# Calculated electron affinity, band gap and ionisation energy of films that contain titanium

Calculated with TPSS in VASP, the electron affinity, band gap and ionisation energy of 9 films that contain titanium are collected in the table below. Structures used here come from an earlier relaxation with PBE.

\begin{tabular}{lrrrrr}
\hline
crystal & crystal structure & film & electron affinity (eV) & band gap (eV) & ionisation energy (eV) \\
\hline
TiZnO3(0001) & R-3 & 4.7 Å & 3.001 & 2.982 & 5.98 \\
ZrTiO4(001) & – & 8 Å, O at the surface & 3.619 & 2.560 & 6.18 \\
Zr2TiO6(010) & – & 8 Å, Ti at the surface & 2.554 & 2.470 & 5.02 \\
MgTi2O5(001) & Cmcm & 10.1 Å & 3.804 & 2.316 & 6.12 \\
TiO2(001) & rutile & 7.4 Å & 4.037 & 1.611 & 5.65 \\
Zr3Ti3S4O8(001) & – & 8 Å, S at the surface & 5.355 & 1.538 & 6.89 \\
TiSiO4(100) & Cmmm & 12.6 Å & 6.219 & 1.423 & 7.64 \\
Zr3Ti3Se4O8(001) & – & 8 Å, Se at the surface & 5.180 & 1.078 & 6.26 \\
TiBrCl(100) & P4/nmm & 11.5 Å & 3.638 & 1.022 & 4.66 \\
\hline
\end{tabular}

At 2.982 eV, the band gap of TiZnO3(0001) is the largest in the set. That of TiBrCl(100), 1.022 eV, is the smallest. The electron affinity and the band gap tend to move in opposite directions: crystals with a larger electron affinity mostly show a smaller band gap. Compare Zr3Ti3S4O8(001) and TiBrCl(100). Although the electron affinity of Zr3Ti3S4O8(001) is larger (5.355 eV against 3.638 eV), its band gap (1.538 eV) is larger than the 1.022 eV of TiBrCl(100). Although the electron affinity of ZrTiO4(001) (3.619 eV) is close to that of TiBrCl(100) (3.638 eV), the band gaps are clearly apart, 2.560 eV and 1.022 eV.